Here we look at 14 crystals of four elements. Their density and transverse speed of sound were calculated with PET-OMAD-S in UPET and are given in the table.

```
crystal,density (g/cm³),transverse speed of sound (km/s)
ZrHf3Ta2N6 (C2),13.417,3.300
Hf3Ti2MoN6 (C2/m),10.687,3.663
YSc2In3N6 (P3m1),6.797,3.833
Y2ScInN4 (R3m),6.266,3.995
AlTlAsP (R3m),5.632,2.279
Y2Sc2GaN5 (R3m),5.631,4.061
Zn4TeSe2S (P3m1),5.245,2.241
Al4Bi2SbAs (P-42m),5.215,2.181
AlGa3SbAs3 (P3m1),5.007,2.552
Na2In2Se3S (Cm),4.905,2.237
Al3Ga2In2As7 (I-4m2),4.760,2.560
Cs2Ag2Br3Cl3 (Fmm2),4.716,1.433
Al2InSb2As (P3m1),4.701,2.312
Rb2TiBr2Cl4 (Imm2),3.353,1.450
```

The transverse speed of sound and the density mostly rise together here. Y2Sc2GaN5 and ZrHf3Ta2N6 go against this. Although Y2Sc2GaN5 has the higher transverse speed of sound of the two, 4.061 km/s against 3.300 km/s, its density is lower, 5.631 g/cm³ against 13.417 g/cm³.